Here are 12 crystals that contain zirconium with their effective electron mass and band gap, calculated with mBJ using VASP 6.6.1. Relaxation of the structures was done earlier, with PBE. Unlike the other columns, the mean atomic mass is simply worked out from the formula.

```
crystal       structure  electron mass (mₑ)  band gap (eV)  mean atomic mass (u)
LiZr2PO6         P4/mmm                0.64          0.580                    32
ZrSiN2O              Cm                1.87          3.828                    33
Zr2SiGeO8          Cmm2                2.37          3.924                    34
LiZr2AsO6        P4/mmm                0.65          1.181                    36
Zr2Si2GeSnN8         Pm                0.93          2.753                    39
ZrSi2GeSn2N8         Pm                0.38          2.215                    41
ZrO2           P4_2/nmc                1.02          4.977                    41
Sc2ZrPbO6        P4/mmm                0.46          1.617                    48
ZrHf2GeO8          Amm2                0.84          3.877                    54
ZrHfO4             Cmmm                0.95          4.545                    56
ZrHf2SnO8          Cmmm                0.86          4.290                    58
ZrHf2Pb3O9         Cmm2                0.38          3.250                    81
```

Where the band gap is larger, the effective electron mass tends to be larger too. Compare ZrHf2Pb3O9 with LiZr2AsO6. The band gap of ZrHf2Pb3O9 is larger (3.250 eV against 1.181 eV), and still its effective electron mass of 0.38 mₑ is smaller than that of LiZr2AsO6, which is 0.65 mₑ. A mean effective electron mass of 1.39 mₑ holds for the 4 crystals that contain silicon, compared with 0.72 mₑ for the others.